# Crystals that contain tantalum: calculated Fermi velocity and density of states near the Fermi level

The entries of the following table give the Fermi velocity and density of states near the Fermi level of 9 crystals that contain tantalum, as computed with optB88-vdW in SIESTA. The geometries were taken from an earlier relaxation with PBE. The column for the mean atomic mass requires no calculation, as its values are determined by the chemical formula alone.

| crystal | structure | mean Fermi velocity (×10⁵ m/s) | mean atomic mass (u) | DOS within 0.2 eV of the Fermi level (states/eV per atom) |
|---|---|---|---|---|
| YHf2Ta | Pmm2 | 2.73 | 156.71 | 0.991 |
| TiTa3 | Fm-3m | 4.23 | 147.68 | 1.751 |
| TaRe | P4/nmm | 3.73 | 183.58 | 0.661 |
| TaMo | P4/nmm | 7.23 | 138.45 | 0.595 |
| TaW | P4/nmm | 7.14 | 182.39 | 0.606 |
| TaIr3 | Cu3Au type | 6.12 | 189.40 | 0.376 |
| TaPd | P4/nmm | 4.26 | 143.69 | 0.610 |
| TaMoC2 | P4/mmm | 6.60 | 75.23 | 0.477 |
| TaNbW2 | P2/m | 5.87 | 160.38 | 0.676 |

The Fermi velocity ranges from 2.73 ×10⁵ m/s for YHf2Ta to 7.23 ×10⁵ m/s for TaMo. In these crystals, a higher Fermi velocity generally goes along with a lower density of states near the Fermi level. Comparing TaMo with TaIr3 shows a departure from the tendency: TaMo has the higher Fermi velocity (7.23 ×10⁵ m/s versus 6.12 ×10⁵ m/s) but the higher density of states near the Fermi level (0.595 states/eV per atom versus 0.376 states/eV per atom). Although the Fermi velocity of TiTa3 (4.23 ×10⁵ m/s) is close to that of TaPd (4.26 ×10⁵ m/s), the density of states near the Fermi level is 1.751 states/eV per atom for the one and 0.610 states/eV per atom for the other.